11 films with (001) faces were calculated with PBEsol in GPAW 26.7.0. The table gives their work function, density of states near the Fermi level and maximum atomic spin moment.

| crystal | crystal structure | film | work function (eV) | DOS within 0.2 eV of the Fermi level (states/eV per atom) | max. spin moment of an atom (μB) |
|---|---|---|---|---|---|
| Mg2ZnCuO4(001) | – | 12 Å, Cu at the surface | 6.03 | 0.415 | 0.3 |
| CrSb2(001) | Pnnm | 4.7 Å | 4.12 | 0.506 | 3.2 |
| MgMnGe(001) | P4/nmm | 12.9 Å | 3.58 | 0.546 | 2.0 |
| MnS2(001) | Fd-3m | 4.7 Å | 5.40 | 0.551 | 1.6 |
| MnSi(001) | P2_13 | 4.5 Å | 4.46 | 0.628 | 2.7 |
| FeB(001) | Cmcm | 8.9 Å | 5.13 | 0.780 | 1.7 |
| Fe2CoPt(001) | Cmcm | 6.1 Å | 4.88 | 0.877 | 3.0 |
| Cr5Ni2(001) | – | 10 Å, Ni at the surface | 4.97 | 1.207 | 0.5 |
| CoNi(001) | Pmmn | 8.5 Å | 4.35 | 1.315 | 1.9 |
| Ni2CuPd(001) | – | 9 Å, Cu at the surface | 4.82 | 1.455 | 0.7 |
| CoNi4(001) | C2/m | 5.2 Å | 4.71 | 1.521 | 1.7 |

Of all entries, Mg2ZnCuO4(001) reaches the largest work function (6.03 eV), while MgMnGe(001) has the smallest (3.58 eV). Where the work function is larger, the maximum atomic spin moment is usually smaller. Fe2CoPt(001) and CoNi(001) go against this: Fe2CoPt(001) has the larger work function (4.88 eV against 4.35 eV), yet its maximum atomic spin moment is larger, 3.0 μB against 1.9 μB. Fe2CoPt(001) and Cr5Ni2(001) have nearly the same work function, 4.88 eV and 4.97 eV, but clearly different maximum atomic spin moments, 3.0 μB and 0.5 μB.